We calculated the maximum zone-centre phonon frequency without LO shift, bulk modulus and shear modulus of 11 crystals that contain aluminium with PBEsol. The runs were done in VASP 6.6.1. The table shows the results.

| crystal | structure | max. phonon at Γ, no LO shift (cm⁻¹) | bulk modulus (GPa) | shear modulus (GPa) |
|---|---|---|---|---|
| Al2Ga2Sb3As | Fmm2 | 338 | 56.85 | 32 |
| AlGa2In2As5 | Imm2 | 359 | 63.76 | 34 |
| Al3P2N | I-4m2 | 530 | 108.86 | 54 |
| Al3P2N | Imm2 | 655 | 109.60 | 57 |
| MgAl3B8 | Pmmm | 964 | 186.65 | 107 |
| ZrTaAlC | P-6m2 | 634 | 168.18 | 109 |
| Y2ScAlO6 | P4/mmm | 855 | 191.93 | 112 |
| ScAlIn2N4 | P2/m | 635 | 203.01 | 118 |
| ScAl3O6 | R3 | 710 | 218.90 | 120 |
| AlN | P6_3/mmc | 688 | 214.83 | 124 |
| Sc2Al2InN5 | R-3m | 709 | 220.83 | 149 |

The bulk modulus ranges from 56.85 GPa for Al2Ga2Sb3As to 220.83 GPa for Sc2Al2InN5. Crystals with a higher shear modulus mostly have a higher bulk modulus.

The tendency does not hold for ZrTaAlC and MgAl3B8. The shear modulus of ZrTaAlC is higher (109 GPa, against 107 GPa for MgAl3B8). Its bulk modulus is lower (168.18 GPa, against 186.65 GPa). Among the crystals, 4 contain scandium. On average, their bulk modulus is 208.67 GPa. The remaining crystals average 129.82 GPa.